I calculated the elastic constant C33, elastic constant C44 and lattice parameter c of 8 crystals with the wurtzite structure with PET-OMat-S, using UPET, and the table lists the results.

| crystal | C33 (GPa) | C44 (GPa) | c (Å) |
|---|---|---|---|
| HgTe | 59.5 | 11.38 | 7.7124 |
| CdSe | 74.5 | 14.03 | 7.1583 |
| CdS | 85.9 | 15.58 | 6.8325 |
| ZnSe | 108.9 | 22.94 | 6.6484 |
| BP | 435.2 | 137.24 | 5.3052 |
| ZnO | 198.6 | 41.28 | 5.3002 |
| MgO | 126.5 | 57.90 | 5.1271 |
| BN | 1021.2 | 320.72 | 4.2218 |

Where one crystal has a larger lattice parameter c than another, its elastic constant C44 is usually lower. The elastic constant C44 of BP is higher than that of ZnO (137.24 GPa against 41.28 GPa), even though BP has the larger lattice parameter c (5.3052 Å against 5.3002 Å).